### Computed band gap, surface energy and mean nearest-neighbour distance of films with (11-20) faces

For 9 films with (11-20) faces, the band gap, surface energy and mean nearest-neighbour distance given here come from r2SCAN calculations run in the unnamed plane-wave code.

\begin{tabular}{lrrrrr}
\hline
crystal & crystal structure & film & band gap (eV) & surface energy (J/m²) & mean nearest-neighbour distance (Å) \\
\hline
VMoN2(11-20) & P-6m2 & 8.4 Å & 0.00 & 2.744 & 2.0320 \\
ZrTiC2(11-20) & R-3m & 6.4 Å & 0.00 & 3.269 & 2.0571 \\
HfCu2P2(11-20) & P-3m1 & 9.4 Å & 0.00 & 1.287 & 2.3472 \\
Hf2Ti2C3N(11-20) & R-3m & 6.3 Å & 0.00 & 3.308 & 2.0474 \\
In4AsP3(11-20) & R3m & 10.5 Å & 1.32 & 0.673 & 2.5488 \\
AlInSbAs(11-20) & P3m1 & 8.6 Å & 1.50 & 0.525 & 2.5371 \\
Ga2In2AsN3(11-20) & R3m & 3.5 Å & 1.95 & 0.691 & 1.9646 \\
Mg2ZnCdO4(11-20) & P3m1 & 5.0 Å & 2.11 & 1.206 & 1.9343 \\
Zn3HgS4(11-20) & P3m1 & 7.7 Å & 2.26 & 0.371 & 2.3016 \\
\hline
\end{tabular}

For the 3 crystals that contain indium, the mean band gap comes to 1.59 eV, while the other crystals give 0.73 eV. Where the band gap is larger, the surface energy is mostly lower. Compare Mg2ZnCdO4(11-20) with In4AsP3(11-20): the band gap is 2.11 eV against 1.32 eV, while the surface energy is 1.206 J/m² against 0.673 J/m², so the surface energy of Mg2ZnCdO4(11-20) is higher despite its larger band gap.